**Calculated mean nearest-neighbour distance, ionisation energy and band gap for films that contain zinc**

Below are the mean nearest-neighbour distance, ionisation energy and band gap for 13 films that contain zinc. All values come from PBEsol calculations that I ran in SIESTA 5.4.2.

```
crystal           crystal structure                     film  mean nearest-neighbour distance (Å)  ionisation energy (eV)  band gap (eV)
MgZnF4(100)                 P-42_1m                    7.1 Å                               1.9713                    8.56           4.80
ZnO(110)                zinc blende                    9.7 Å                               1.9276                    5.89           1.37
ZnCdO2(11-20)                   R3m                    6.9 Å                               1.9708                    5.88           1.04
Zn2SeS(11-20)                   R3m                    5.8 Å                               2.3276                    5.77           2.34
ZnSe(110)               zinc blende                    6.1 Å                               2.4264                    5.65           2.21
Zn3Te2Se(10-10)                   –  11 Å, Se at the surface                               2.5271                    5.54           1.72
ZnGeAs2(110)                  I-42d                    4.1 Å                               2.3967                    5.38           1.03
Zn2PI(11-20)                   P3m1                    8.1 Å                               2.3871                    5.25           2.11
ZnTe(10-10)                       –  11 Å, Te at the surface                               2.6092                    5.20           1.86
ZnSiAsP(11-20)                    –   8 Å, As at the surface                               2.3207                    4.95           0.28
MgZnO2(110)                  P4/mmm                   10.5 Å                               2.1131                    4.44           1.49
BaZn2As2(101)                I4/mmm                    7.8 Å                               2.6519                    4.38           0.71
CaZn2SbAs(11-20)               P3m1                    8.5 Å                               2.6243                    4.03           0.90
```

The data show an inverse link between mean nearest-neighbour distance and ionisation energy, although some crystals may not follow it. An example against the trend: ZnSe(110) has a larger mean nearest-neighbour distance than MgZnO2(110), 2.4264 Å compared with 2.1131 Å, and still a higher ionisation energy, 5.65 eV compared with 4.44 eV.

MgZnF4(100) and ZnCdO2(11-20) have nearly the same mean nearest-neighbour distance (1.9713 Å and 1.9708 Å) but clearly different ionisation energies (8.56 eV and 5.88 eV). Of all entries, BaZn2As2(101) shows the largest mean nearest-neighbour distance (2.6519 Å), while ZnO(110) shows the smallest mean nearest-neighbour distance (1.9276 Å).